The following table gives minimum optical phonon frequency, maximum atomic spin moment and maximum zone-centre phonon frequency without LO shift for 6 crystals that contain platinum. The values were obtained from PBEsol calculations performed with VASP.

```json
[
  {"crystal": "PtReSb (half-Heusler)", "min. optical phonon at Γ (cm⁻¹)": 108.84, "max. spin moment of an atom (μB)": 1.1, "max. phonon at Γ, no LO shift (cm⁻¹)": 158.94},
  {"crystal": "FePt3 (Cu3Au type)", "min. optical phonon at Γ (cm⁻¹)": 109.87, "max. spin moment of an atom (μB)": 3.2, "max. phonon at Γ, no LO shift (cm⁻¹)": 194.23},
  {"crystal": "CoCuPdPt (Pmmm)", "min. optical phonon at Γ (cm⁻¹)": 122.71, "max. spin moment of an atom (μB)": 2.0, "max. phonon at Γ, no LO shift (cm⁻¹)": 238.39},
  {"crystal": "Co2NiPt (P4mm)", "min. optical phonon at Γ (cm⁻¹)": 144.65, "max. spin moment of an atom (μB)": 1.8, "max. phonon at Γ, no LO shift (cm⁻¹)": 264.95},
  {"crystal": "Mn2CoPt (P4/mmm)", "min. optical phonon at Γ (cm⁻¹)": 149.73, "max. spin moment of an atom (μB)": 3.4, "max. phonon at Γ, no LO shift (cm⁻¹)": 302.13},
  {"crystal": "Co2PtSi3 (P4/mmm)", "min. optical phonon at Γ (cm⁻¹)": -38.27, "max. spin moment of an atom (μB)": 0.4, "max. phonon at Γ, no LO shift (cm⁻¹)": 337.35}
]
```

As a rule, though not without exception, the crystals with a higher minimum optical phonon frequency also show a larger maximum atomic spin moment. The tendency does not hold for Co2NiPt compared with FePt3. Although the minimum optical phonon frequency of Co2NiPt is higher, 144.65 cm⁻¹ as opposed to 109.87 cm⁻¹, its maximum atomic spin moment of 1.8 μB is smaller than the 3.2 μB of FePt3. Although their minimum optical phonon frequency is almost equal, at 108.84 cm⁻¹ for PtReSb and 109.87 cm⁻¹ for FePt3, the two differ markedly in maximum atomic spin moment: 1.1 μB against 3.2 μB.

Where the table lists a phonon frequency below zero, the value should be read as imaginary. Such a frequency means the structure is unstable in this form.